The following table collects calculated formation energy, density and volume per atom for 12 crystals of space group Pmm2 that contain tin. We obtain them with PBE in VASP 6.6.1. We take the mean atomic mass from the chemical formula. No calculation is needed for it.

```
crystal       formation energy (eV/atom)  mean atomic mass (u)  density (g/cm³)  volume per atom (Å³)
Ni3Ag3Sn2                           0.05                    92             9.44                  16.2
InAg5Sn2                            0.01                   111             8.95                  20.7
Cu5Ag7Sn3Sb                         0.05                    97             9.11                  17.7
Cu2AuPdSn4                         −0.17                   113             8.99                  20.9
Cu12Sn3Sb                           0.02                    78             8.71                  14.8
Cd2Sn2TeSeS2                       −0.37                    92             5.89                  25.8
Zr4Hf3Sn                           −0.11                   127             9.27                  22.8
TaVSnC                              0.74                    91             8.61                  17.5
CoCu5Sn2                            0.05                    77             8.96                  14.2
CoAg2Sn                             0.20                    98             9.34                  17.5
In3CuAu2PdSn                       −0.21                   128            10.43                  20.4
Sn4Te2SeS                          −0.33                   105             5.84                  29.9
```

When we move to crystals whose formation energy is higher, the volume per atom mostly becomes smaller. The tendency does not hold for TaVSnC and CoCu5Sn2. Although TaVSnC has a higher formation energy (0.74 eV/atom against 0.05 eV/atom), its volume per atom is larger than that of CoCu5Sn2 (17.5 Å³ against 14.2 Å³). Of all entries, TaVSnC has the highest formation energy, at 0.74 eV/atom, and Cd2Sn2TeSeS2 the lowest formation energy, at −0.37 eV/atom.